### Computed Fermi velocity, lattice parameter c and mean nearest-neighbour distance for crystals of the WC type

The following table gives calculated values for 6 crystals of the WC type. The Fermi velocity, lattice parameter c and mean nearest-neighbour distance were computed with PBE+rVV10L, and all runs were performed with VASP 6.6.1.

```
crystal  mean Fermi velocity (×10⁵ m/s)   c (Å)  mean nearest-neighbour distance (Å)
NbC                               3.607  2.8708                                 2.27
InAg                             11.387  4.6598                                 2.98
VC                                2.783  2.6722                                 2.11
WP                                6.800  3.2114                                 2.46
InNi                              5.041  3.9713                                 2.67
InAu                             10.390  3.5374                                 2.85
```

At the upper end of the range, InAg reaches a lattice parameter c of 4.6598 Å. At the lower end stands VC, with 2.6722 Å. Crystals with a larger mean nearest-neighbour distance tend to have a larger lattice parameter c as well, although the relation is not strict. InAu and InNi form an exception: the larger mean nearest-neighbour distance belongs to InAu (2.85 Å, compared with 2.67 Å), whereas its lattice parameter c (3.5374 Å) is smaller than that of InNi (3.9713 Å).